### Calculated shear modulus and mean nearest-neighbour distance for crystals that contain sulfur

The values in this table are shear modulus and mean nearest-neighbour distance for 17 crystals that contain sulfur, calculated in SIESTA at the LDA level.

```
crystal	shear modulus (GPa)	mean nearest-neighbour distance (Å)
GeSnSe2S2 (P3m1)	23.2	2.57
Zn2AlAgS4 (I-42m)	27.1	2.30
Cd3TeS2 (P3m1)	14.7	2.53
Li3TaS4 (P-43m)	6.3	2.34
Al2SeS (R3m)	22.0	2.37
PtSeS (P2_1/m)	45.7	2.42
PtSn2S6 (P-3m1)	30.2	2.52
Cd2Sn2Se3S (R3m)	27.6	2.82
MgCdS2 (I-42d)	18.7	2.44
CdHgS2 (P3m1)	16.2	2.52
Li2S (antifluorite)	34.4	2.43
AlSiPS (P3m1)	22.8	2.29
AlPbS2F (P4/mmm)	64.3	2.31
Cd3SeS2 (P-3m1)	38.5	2.70
GeSeS (P2_1/m)	25.6	2.46
HfSeS (P2_1/m)	32.0	2.54
WMo3S8 (Imm2)	51.6	2.39
```

The shear modulus is highest for AlPbS2F, with 64.3 GPa, and lowest for Li3TaS4, with 6.3 GPa. I could not see any consistent connection between the shear moduli and the mean nearest-neighbour distances in this set. With shear moduli of 27.1 GPa and 27.6 GPa, Zn2AlAgS4 and Cd2Sn2Se3S are very close in shear modulus. Their mean nearest-neighbour distances, 2.30 Å and 2.82 Å, are not.

Keep in mind that these results say nothing about whether each crystal can be made. Some of them exist only on paper.